### Density of states near the Fermi level and work function calculated for films with (100) faces that contain nitrogen

The table summarizes the density of states near the Fermi level and work function computed for 6 films with (100) faces that contain nitrogen, using the AM05 method as implemented in SIESTA 5.4.2. The crystal structures had been relaxed beforehand with PBEsol.

```
crystal	crystal structure	film	DOS within 0.2 eV of the Fermi level (states/eV per atom)	work function (eV)
HfTiN(100)	Pmn2_1	6.2 Å	0.92	2.62
ZrTaN(100)	–	8 Å, Zr at the surface	0.81	3.31
Zr3Hf2Ta5N5(100)	–	8 Å, Hf at the surface	0.80	3.47
Zr3Ta5Nb2N5(100)	–	8 Å, Nb at the surface	0.79	3.73
Ti2N(100)	I4_1/amd	6.2 Å	0.56	2.73
Zr3Ta5Al2N5(100)	–	8 Å, Al at the surface	0.48	3.96
```

The largest work function is found for Zr3Ta5Al2N5(100) (3.96 eV), the smallest for HfTiN(100) (2.62 eV). A broad inverse correlation between density of states near the Fermi level and work function is observed, with a higher density of states near the Fermi level mostly going together with a smaller work function. An exception is provided by Zr3Hf2Ta5N5(100) and Ti2N(100): Zr3Hf2Ta5N5(100) has the higher density of states near the Fermi level (0.80 states/eV per atom against 0.56 states/eV per atom), yet its work function is larger (3.47 eV against 2.73 eV).